This data set lists the band gap and mean nearest-neighbour distance of 7 films with (11-20) faces, all calculated with PBEsol in GPAW 26.7.0.

<table>
<tr><th>crystal</th><th>crystal structure</th><th>film</th><th>band gap (eV)</th><th>mean nearest-neighbour distance (Å)</th></tr>
<tr><td>Zn2SeS(11-20)</td><td>P3m1</td><td>7.8 Å</td><td>2.4</td><td>2.302</td></tr>
<tr><td>Hg2PBr(11-20)</td><td>R3m</td><td>8.6 Å</td><td>1.2</td><td>2.475</td></tr>
<tr><td>AgBiS2(11-20)</td><td>R-3m</td><td>8.0 Å</td><td>0.7</td><td>2.469</td></tr>
<tr><td>HgTe(11-20)</td><td>wurtzite</td><td>9.2 Å</td><td>0.9</td><td>2.764</td></tr>
<tr><td>BN(11-20)</td><td>wurtzite</td><td>7.6 Å</td><td>3.9</td><td>1.494</td></tr>
<tr><td>TiTl2F6(11-20)</td><td>P-3m1</td><td>5.9 Å</td><td>4.0</td><td>2.051</td></tr>
<tr><td>Al3Ga2Sb5(11-20)</td><td>R3m</td><td>6.5 Å</td><td>0.0</td><td>2.654</td></tr>
</table>

HgTe(11-20) has the largest mean nearest-neighbour distance in this set, 2.764 Å, while BN(11-20) has the smallest, 1.494 Å. There is a tendency, with some exceptions, for the mean nearest-neighbour distance to be smaller in crystals where the band gap is larger. Not every pair follows the trend. Hg2PBr(11-20), whose band gap is larger than that of AgBiS2(11-20) (1.2 eV versus 0.7 eV), has a mean nearest-neighbour distance of 2.475 Å, which is larger than the 2.469 Å found for AgBiS2(11-20).